Density of states near the Fermi level and change in volume per atom for a set of point defects in crystals that contain tantalum

This table covers 15 point defects in crystals that contain tantalum. The columns give density of states near the Fermi level and change in volume per atom, calculated with r2SCAN+SOC using the unnamed plane-wave code.

```
crystal    crystal structure                      defect  DOS within 0.4 eV of the Fermi level (states/eV per atom)  change in volume (%)
TaBe2            cubic Laves  Cu-doped, cell of 24 atoms                                                      0.497                -2.703
Ta2Si                 I4/mcm                      25% Sn                                                      0.492                 5.307
TaV2             cubic Laves  Sn-doped, cell of 24 atoms                                                      1.091                 0.833
TaN                  WC type  Se-doped, cell of 36 atoms                                                      0.085                 3.517
Ta15W                  Pm-3m  Zr-doped, cell of 32 atoms                                                      1.250                 0.710
TaMoN                 P4/nmm                    12.5% As                                                      0.249                 5.311
TaC                rock salt  Bi-doped, cell of 54 atoms                                                      0.259                 1.633
Ta                       bcc                     3.12% Y                                                      1.291                 1.123
TaW2Mo2C5               P3m1                    16.7% Mn                                                      0.259                -1.394
TaAl3                 I4/mmm   V-doped, cell of 36 atoms                                                      0.172                -0.750
Ta2GaC              P6_3/mmc  In-doped, cell of 32 atoms                                                      0.346                 1.223
Ta5B6                   Cmmm                     16.7% N                                                      0.251                 3.295
Zr3TaC4                Pm-3m  Nb-doped, cell of 32 atoms                                                      0.230                -0.959
TaNb2C3                 P2/m  Ti-doped, cell of 24 atoms                                                      0.335                -0.632
TaCo3             Cu3Au type                       25% W                                                      0.778                -0.906
```

In these data, the density of states near the Fermi level does not follow the change in volume per atom in any clear way. Ta with 3.12% Y has the highest density of states near the Fermi level in the table, at 1.291 states/eV per atom. Se-doped TaN has the lowest, at 0.085 states/eV per atom.